The table below gives the density and mean nearest-neighbour distance of 10 crystals of space group P4/mmm that contain selenium, calculated with PBEsol in VASP. The mean atomic mass requires no calculation, being determined by the formula.

```
crystal    density (g/cm³)  mean nearest-neighbour distance (Å)  mean atomic mass (u)
SnPb3Se4               7.9                                3.014                   132
YBiSe2                 7.3                                2.946                   114
Mg4Sb2Se               3.8                                2.822                    60
ZnPbSe2                7.5                                2.869                   108
Zr3HfSe8               6.5                                2.812                    90
HgSnTeSe               8.1                                2.952                   131
Mg4As2Se               3.4                                2.681                    47
ZrHgSeO2               7.3                                2.340                    81
MgCdTeSe               5.9                                2.877                    86
Sn4Te2SeS              6.2                                3.046                   105
```

The values of mean nearest-neighbour distance span the interval between ZrHgSeO2, with 2.340 Å, and Sn4Te2SeS, with 3.046 Å. There is a general tendency for a larger mean nearest-neighbour distance to be accompanied by a higher mean atomic mass. One departure from the tendency involves Sn4Te2SeS and YBiSe2. Although Sn4Te2SeS has the larger mean nearest-neighbour distance of the two, at 3.046 Å against 2.946 Å, its mean atomic mass of 105 u is lower than the 114 u of YBiSe2.